Maximum atomic spin moment, formation energy and lattice parameter a for crystals of space group P6_222

Here are maximum atomic spin moment, formation energy and lattice parameter a for 10 crystals of space group P6_222. The calculations used PBE and were carried out in VASP 6.6.1. The mean atomic mass follows directly from the formula of each crystal.

```
crystal  max. spin moment of an atom (μB)  formation energy (eV/atom)  a (Å)  mean atomic mass (u)
Mg4NiCu                              0.00                       −0.15   5.22                  36.6
MgNiB                                0.00                       −0.17   5.04                  31.3
MgCoC                                0.00                        0.28   4.90                  31.7
LuCo2B                               0.00                       −0.38   5.06                  75.9
MgTiNi                               0.74                       −0.17   5.13                  43.6
YFe2B                                1.79                       −0.16   5.31                  52.9
MgMnB                                2.09                       −0.02   5.20                  30.0
FeNiHg4                              2.73                        0.26   5.39                 152.8
TiMnSn4                              2.93                       −0.11   5.64                  96.3
Mg4MnNi                              3.46                        0.05   5.24                  35.1
```

The 3 crystals that contain manganese have a mean maximum atomic spin moment of 2.83 μB. The others have a mean of 0.75 μB. Where the maximum atomic spin moment is larger, the lattice parameter a is usually larger too. MgTiNi and Mg4NiCu are one exception to this. The maximum atomic spin moment of MgTiNi is larger (0.74 μB against 0.00 μB). Its lattice parameter a is smaller (5.13 Å against 5.22 Å).